## Effective electron mass and effective hole mass for crystals of space group R3m

The table lists the effective electron mass and effective hole mass of 14 crystals of space group R3m, calculated with WC in SIESTA. All calculations start from structures relaxed with PBEsol. The column for mean atomic mass is taken from the formula of each crystal rather than calculated.

```
crystal      electron mass (mₑ)  hole mass (mₑ)  mean atomic mass (u)
AlB4N5                     0.51           0.982                  14.0
ScB4N5                     2.80           0.757                  15.8
MgAlInO4                   0.30           2.529                  32.9
AlInO3                     0.27           4.243                  38.0
YAl2InN4                   0.46           0.638                  39.2
ZnBe3Se2S2                 0.36           0.432                  39.3
YSc3InN5                   0.36           0.401                  40.9
Al4GaAs2P3                 0.33           0.263                  42.0
ZnS                        0.17           0.398                  48.7
AlBiO3                     1.32           2.164                  56.8
Ga5As4P                    0.05           0.103                  67.9
GaIn4P5                    0.07           0.144                  68.4
Zn4CdSe5                   0.09           0.308                  76.9
MgCd4Te2Se3                0.07           0.205                  96.6
```

The largest effective electron mass in the table belongs to ScB4N5 (2.80 mₑ), the smallest to Ga5As4P (0.05 mₑ). There is a general tendency for the mean atomic mass to be lower in crystals where the effective electron mass is larger. AlBiO3 goes against this tendency. Its effective electron mass is larger than that of MgAlInO4 (1.32 mₑ against 0.30 mₑ), yet its mean atomic mass is higher (56.8 u against 32.9 u). The 4 crystals that contain nitrogen have a mean effective electron mass of 1.03 mₑ, the others one of 0.30 mₑ.